**Calculated maximum gap near the Fermi level and distance to the site's neighbours of point defects in crystals that contain tellurium**

The table lists the maximum gap near the Fermi level and distance to the site's neighbours of 9 point defects in crystals that contain tellurium, calculated with PBEsol in VASP.

| crystal | crystal structure | defect | max. gap near the Fermi level (eV) | mean distance to neighbours (Å) |
|---|---|---|---|---|
| Be4TeO7 | F-43m | Cl-doped, cell of 48 atoms | 2.036 | 1.97 |
| Zn2TeS | R3m | Al-doped, cell of 28 atoms | 0.249 | 2.44 |
| Cd4Te3Se | P-43m | P-doped, cell of 32 atoms | 0.532 | 2.49 |
| MoTe2 | – | 4.17% As, sheet | 1.142 | 2.56 |
| MgZn3Te4 | Amm2 | 6.25% Sb, −0.75% biaxial strain in the (001) plane | 1.018 | 2.63 |
| As4Te3S3 | – | P-doped, sheet, cell of 20 atoms | 0.735 | 2.69 |
| ZnTe | wurtzite | Ga-doped, cell of 36 atoms | 0.789 | 2.72 |
| BiSbTe3 | – | Se-doped, sheet, cell of 20 atoms | 0.757 | 2.84 |
| Sb2Te2Se | – | 12.5% As, sheet | 0.717 | 2.97 |

Sb2Te2Se with 12.5% As has the largest distance to the site's neighbours in the table, at 2.97 Å, and Cl-doped Be4TeO7 the smallest, at 1.97 Å. Sorting by distance to the site's neighbours leaves the maximum gap near the Fermi level without a recognizable pattern.